**Table of lattice parameter a and density for crystals of space group F-43m that contain silver**

The lattice parameter a and density shown here for 9 crystals of space group F-43m that contain silver come from SCAN calculations run in VASP. The mean atomic mass is taken from the formula rather than from the calculations.

| crystal | a (Å) | density (g/cm³) | mean atomic mass (u) |
|---|---|---|---|
| Ni2AgSn | 6.130 | 9.92 | 86.0 |
| Li2AlAg | 6.202 | 4.14 | 37.2 |
| Co2AgSn | 6.222 | 9.50 | 86.1 |
| AgPd2Sn | 6.430 | 10.98 | 109.9 |
| Li2InAg | 6.488 | 5.75 | 59.1 |
| Li2AgPb | 6.638 | 7.47 | 82.2 |
| AgAu2Sn | 6.687 | 13.78 | 155.1 |
| MgAgAuSn | 6.691 | 9.93 | 112.0 |
| Sc2AlAg | 6.760 | 4.83 | 56.2 |

In most cases, the crystals with a higher density also show a higher mean atomic mass. Ni2AgSn and Co2AgSn go against the trend. With 9.92 g/cm³ against 9.50 g/cm³, Ni2AgSn has the higher density, yet its mean atomic mass of 86.0 u is lower than the 86.1 u of Co2AgSn. Co2AgSn has the heavier atoms but is still the less dense of the two. Its atoms take up more room, at 15.05 Å³ each compared with 14.40 Å³ for Ni2AgSn. Because density is mean atomic mass divided by volume per atom, that is enough to put Co2AgSn behind. The density ranges from 4.14 g/cm³ for Li2AlAg up to 13.78 g/cm³ for AgAu2Sn.